Using PBE in GPAW, we calculated the surface energy, minimum direct gap and ionisation energy of 13 films that contain indium, and the results are listed below.

```
crystal           crystal structure    film  surface energy (J/m²)  minimum direct gap (eV)  ionisation energy (eV)
AlGaInAs3(11-20)               P3m1  10.4 Å                   0.53                    0.990                   5.036
InAs(001)                      Pa-3  11.3 Å                   0.34                    0.340                   4.752
In3Sb2P(100)                  I-4m2   6.8 Å                   0.42                    0.500                   4.614
In3AsP2(010)                   Imm2  12.8 Å                   0.59                    0.741                   5.037
AgInTe2(110)                  I-42d   7.0 Å                   0.23                    1.256                   5.242
NaInF4(11-20)                  R-3m   5.8 Å                   0.20                    4.503                   8.942
InAgSe2(110)                  I-42d   6.6 Å                   0.27                    1.315                   5.649
InCuSe2(100)                 Pmn2_1   6.2 Å                   0.28                    0.629                   4.999
Ga2InBi3(100)                 I-4m2   4.6 Å                   0.25                    0.521                   4.362
Al3Ga2InSb6(100)                 C2  13.3 Å                   0.52                    0.767                   4.704
InAuTe2(11-20)                 P3m1   6.9 Å                   0.16                    0.850                   5.076
Sc2AlIn2N5(010)                Imm2   9.2 Å                   0.84                    1.039                   4.180
In2AsP(110)                   I-42d   4.3 Å                   0.41                    1.682                   5.253
```

In most cases, the crystals with a larger minimum direct gap also show a higher ionisation energy. Exceptions exist. Take Sc2AlIn2N5(010): its minimum direct gap, 1.039 eV, is larger than that of InCuSe2(100), 0.629 eV. Yet its ionisation energy, 4.180 eV, is lower than that of InCuSe2(100), 4.999 eV. Of all entries, NaInF4(11-20) has the largest minimum direct gap at 4.503 eV, and InAs(001) has the smallest minimum direct gap at 0.340 eV.